## Computed elastic constant C44 and Young's modulus, crystals of four elements

Given: the elastic constant C44 and Young's modulus of 12 crystals of four elements, as calculated with PET-OMat-S in UPET 0.3.1.

```
crystal	structure	C44 (GPa)	Young's modulus (GPa)
AlGa5SbP5	P3m1	35.83	102
Cd2BiAsSe6	P31m	2.89	17
TiTaCuRu	P4mm	77.73	188
Na2Ta3MnO8	R3m	28.05	91
SrLi2PbH6	P4/mmm	31.55	82
RbKCd2F6	Fm-3m	15.48	58
Cu2HgGeTe4	I-42m	25.93	49
TiVMo2N4	P-6m2	181.79	496
RbAlC2O6	R-3	19.03	87
ZrMo2CN2	P3m1	47.28	209
ZrHfNbN3	P3m1	172.80	313
Y6ScInN8	R-3m	95.64	257
```

The Young's modulus ranges from 17 GPa for Cd2BiAsSe6 to 496 GPa for TiVMo2N4. As a tendency, the elastic constant C44 is higher where the Young's modulus is higher.

Compare Na2Ta3MnO8 and SrLi2PbH6: Na2Ta3MnO8 has the higher Young's modulus (91 GPa, 82 GPa), but the lower elastic constant C44 (28.05 GPa, 31.55 GPa). The mean Young's modulus is 319 GPa among the 4 crystals that contain nitrogen and 84 GPa among the rest.

These results say nothing about whether each crystal can be made. Some exist only on paper.